### Table of density of states near the Fermi level, lattice parameter a, elastic constant C12 and Fermi velocity for crystals of the Cu3Au type

We calculated the density of states near the Fermi level, lattice parameter a, elastic constant C12 and Fermi velocity of 9 crystals of the Cu3Au type with r2SCAN, using the unnamed plane-wave code, and collected the results in the table below.

```json
[
  {"crystal": "LuMg3", "DOS within 0.2 eV of the Fermi level (states/eV per atom)": 0.70, "a (Å)": 4.5918, "C12 (GPa)": 43.45, "mean Fermi velocity (×10⁵ m/s)": 5.75},
  {"crystal": "AuSn3", "DOS within 0.2 eV of the Fermi level (states/eV per atom)": 0.36, "a (Å)": 4.6045, "C12 (GPa)": 64.47, "mean Fermi velocity (×10⁵ m/s)": 9.89},
  {"crystal": "Ti3Au", "DOS within 0.2 eV of the Fermi level (states/eV per atom)": 1.47, "a (Å)": 4.0538, "C12 (GPa)": 125.69, "mean Fermi velocity (×10⁵ m/s)": 1.95},
  {"crystal": "ThPt3", "DOS within 0.2 eV of the Fermi level (states/eV per atom)": 0.52, "a (Å)": 4.2169, "C12 (GPa)": 152.35, "mean Fermi velocity (×10⁵ m/s)": 2.17},
  {"crystal": "VPt3", "DOS within 0.2 eV of the Fermi level (states/eV per atom)": 0.93, "a (Å)": 3.8981, "C12 (GPa)": 191.47, "mean Fermi velocity (×10⁵ m/s)": 3.15},
  {"crystal": "NbPt3", "DOS within 0.2 eV of the Fermi level (states/eV per atom)": 1.29, "a (Å)": 3.9739, "C12 (GPa)": 222.07, "mean Fermi velocity (×10⁵ m/s)": 2.61},
  {"crystal": "TaPt3", "DOS within 0.2 eV of the Fermi level (states/eV per atom)": 1.22, "a (Å)": 3.9708, "C12 (GPa)": 229.69, "mean Fermi velocity (×10⁵ m/s)": 2.63},
  {"crystal": "NiMo3", "DOS within 0.2 eV of the Fermi level (states/eV per atom)": 0.79, "a (Å)": 3.8510, "C12 (GPa)": 233.89, "mean Fermi velocity (×10⁵ m/s)": 5.46},
  {"crystal": "PdIr3", "DOS within 0.2 eV of the Fermi level (states/eV per atom)": 1.57, "a (Å)": 3.8572, "C12 (GPa)": 247.40, "mean Fermi velocity (×10⁵ m/s)": 3.73}
]
```

The elastic constant C12 is highest for PdIr3 (247.40 GPa) and lowest for LuMg3 (43.45 GPa). Crystals with a larger lattice parameter a tend to have a lower elastic constant C12, though not in every case. One exception is AuSn3 compared with LuMg3: AuSn3 has the larger lattice parameter a of the two (4.6045 Å against 4.5918 Å), yet its elastic constant C12 is higher (64.47 GPa against 43.45 GPa). The series VPt3 191.47 GPa, NbPt3 222.07 GPa, TaPt3 229.69 GPa differs in one element only, taken further down the same group each time. The elastic constant C12 goes up at each step.